I computed the density and volume per atom of 11 crystals of space group P6/mmm at the PBE level with the unnamed plane-wave code, and the table below summarizes the values. The mean atomic mass in the table is not a result of the calculations but follows directly from the chemical formula.

| crystal | mean atomic mass (u) | density (g/cm³) | volume per atom (Å³) |
|---|---|---|---|
| PTe2 | 95 | 6.349 | 24.95 |
| Ga2Si | 56 | 5.201 | 17.83 |
| TiAl | 37 | 3.413 | 18.21 |
| GaInTe3 | 113 | 4.905 | 38.41 |
| WC | 98 | 11.600 | 14.02 |
| ScH2 | 16 | 2.152 | 12.08 |
| B2SbN | 39 | 4.143 | 15.77 |
| GaTl5 | 182 | 5.764 | 52.42 |
| Na3N2 | 19 | 1.609 | 20.02 |
| Zr2C | 65 | 6.559 | 16.41 |
| HfSi3B2 | 47 | 6.706 | 11.73 |

Looking at the mean atomic masses and densities together, a higher mean atomic mass is mostly accompanied by a higher density. The tendency does not hold for GaInTe3 and HfSi3B2. The mean atomic mass of GaInTe3 is higher (113 u, against 47 u for HfSi3B2). Its density is lower (4.905 g/cm³, against 6.706 g/cm³). The lower density of GaInTe3 compared with HfSi3B2 comes from its volume per atom, 38.41 Å³ against 11.73 Å³. This outweighs the heavier atoms of GaInTe3. The density ranges from 1.609 g/cm³ for Na3N2 to 11.600 g/cm³ for WC. I note that PBE usually overestimates volumes slightly, which makes the densities slightly too low.